### Calculated mean nearest-neighbour distance and maximum atomic spin moment of crystals of three elements

The mean nearest-neighbour distance and maximum atomic spin moment of 7 crystals of three elements were obtained from vdW-DF-cx calculations performed with SIESTA 5.4.2 and are collected in the table. The column for the mean atomic mass is given by the formula and does not depend on the calculations.

```
crystal     structure  mean atomic mass (u)  mean nearest-neighbour distance (Å)  max. spin moment of an atom (μB)
Li2IrO3          C2/m                 42.35                                1.887                             0.542
TiAl3O6            R3                 22.48                                1.889                             0.853
CoNiSi   half-Heusler                 48.57                                2.305                             0.978
LiIrF6            R-3                 39.14                                1.924                             1.167
CoNiRu           P3m1                 72.90                                2.494                             1.394
CsNiCl3      P6_3/mmc                 59.59                                2.632                             1.422
Co2AgIr        P4/mmm                104.49                                2.612                             1.765
```

Crystals with a larger maximum atomic spin moment tend to have a larger mean nearest-neighbour distance as well. A departure from this tendency is seen for LiIrF6 and CoNiSi. Although the maximum atomic spin moment of LiIrF6 (1.167 μB) is larger than that of CoNiSi (0.978 μB), its mean nearest-neighbour distance is smaller, at 1.924 Å against 2.305 Å.

The 3 crystals that contain cobalt have a mean maximum atomic spin moment of 1.379 μB, while the mean for the others is 0.996 μB. The maximum atomic spin moment ranges from 0.542 μB for Li2IrO3 to 1.765 μB for Co2AgIr.